**Volume per atom and formation energy in a set of crystals that contain copper**

This table covers 10 crystals that contain copper. For each crystal it gives the volume per atom and formation energy. The values come from calculations with HSE06, run in the unnamed plane-wave code.

| crystal | structure | volume per atom (Å³) | formation energy (eV/atom) |
|---|---|---|---|
| VCu2 | Immm | 12.1 | 0.20 |
| InCu2BS4 | I-4 | 17.7 | −0.53 |
| CaCu2S2 | P-3m1 | 17.5 | −1.12 |
| Cu2HgPbTe4 | I-42m | 31.2 | −0.21 |
| NbAlCu2 | P4/mmm | 14.0 | −0.11 |
| Cu2HgGeTeSeS2 | Cm | 23.1 | −0.33 |
| TiCu4Ru | F-43m | 12.7 | 0.03 |
| AlCuPd2 | P4/mmm | 13.7 | −0.76 |
| CoCuAgSn | Pmmm | 14.9 | 0.33 |
| GaCuO2 | R-3m | 11.0 | −1.43 |

In this table, the volume per atom and the formation energy show no clear relation. Among these crystals, the volume per atom is largest for Cu2HgPbTe4 (31.2 Å³). It is smallest for GaCuO2 (11.0 Å³).